# Calculated Young's modulus, elastic constant C44 and mean nearest-neighbour distance of crystals of the CsCl type

Values of Young's modulus, elastic constant C44 and mean nearest-neighbour distance are given for 7 crystals of the CsCl type. They were obtained from PBEsol calculations run in the unnamed plane-wave code.

```
crystal,Young's modulus (GPa),C44 (GPa),mean nearest-neighbour distance (Å)
VMo,208,54,2.63
LuAg,96,46,3.03
InPd,93,57,2.81
MgTi,89,79,2.88
HfCu,79,47,2.77
LaZn,69,39,3.19
CaLi,23,13,3.41
```

Extremes of mean nearest-neighbour distance: maximum 3.41 Å (CaLi), minimum 2.63 Å (VMo). The table shows a broad inverse relation between mean nearest-neighbour distance and Young's modulus: a larger mean nearest-neighbour distance usually accompanies a lower Young's modulus. The trend does not hold for LuAg relative to HfCu: mean nearest-neighbour distance 3.03 Å against 2.77 Å, Young's modulus 96 GPa against 79 GPa. The crystal with the larger mean nearest-neighbour distance thus has the higher Young's modulus.